Density of states near the Fermi level and density of crystals that contain cobalt

The following table summarizes the density of states near the Fermi level and density of 15 crystals that contain cobalt, as calculated with SIESTA 5.4.2 at the WC level. Unlike the other columns, the mean atomic mass is determined by the composition alone and was not calculated.

| crystal | DOS within 0.2 eV of the Fermi level (states/eV per atom) | density (g/cm³) | mean atomic mass (u) |
|---|---|---|---|
| Co3PdSi4 (R3) | 0.4 | 7.2 | 49 |
| CoPd5Ge3 (Amm2) | 0.5 | 10.3 | 90 |
| CoNi3B4 (Pm) | 0.5 | 7.3 | 35 |
| CoMoSi4 (Cmmm) | 0.6 | 5.8 | 45 |
| FeCoNiPd (Pmmm) | 0.8 | 9.8 | 70 |
| Al3Co2 (P-3m1) | 0.8 | 4.9 | 40 |
| Co3SnC (Pm-3m) | 0.8 | 9.2 | 62 |
| LaCo2Ge2 (I4/mmm) | 0.9 | 8.0 | 80 |
| Ti2Co (antifluorite) | 1.0 | 5.5 | 52 |
| NbCo6W (P-6m2) | 1.0 | 11.5 | 79 |
| BeCo3O4 (I-42m) | 1.0 | 5.3 | 31 |
| CoNi (R-3m) | 1.1 | 9.4 | 59 |
| CoAg (P4/mmm) | 1.1 | 10.0 | 83 |
| CoCuMo6 (Pm-3) | 1.3 | 10.1 | 87 |
| MnFeCoNi (Pmmm) | 1.4 | 9.0 | 57 |

Crystals with a higher density tend to have a higher mean atomic mass as well. Contrary to this tendency, CoNi3B4 has a higher density than Ti2Co (7.3 g/cm³ against 5.5 g/cm³), while its mean atomic mass is lower (35 u against 52 u). The smaller density of Ti2Co relative to CoNi3B4 is caused by the volume per atom alone: 15.665 Å³ for Ti2Co against 7.875 Å³ for CoNi3B4. This more than offsets the heavier atoms of Ti2Co, given that the density is obtained by dividing the mean atomic mass by the volume per atom. Of all entries, NbCo6W shows the highest density (11.5 g/cm³) and Al3Co2 the lowest (4.9 g/cm³).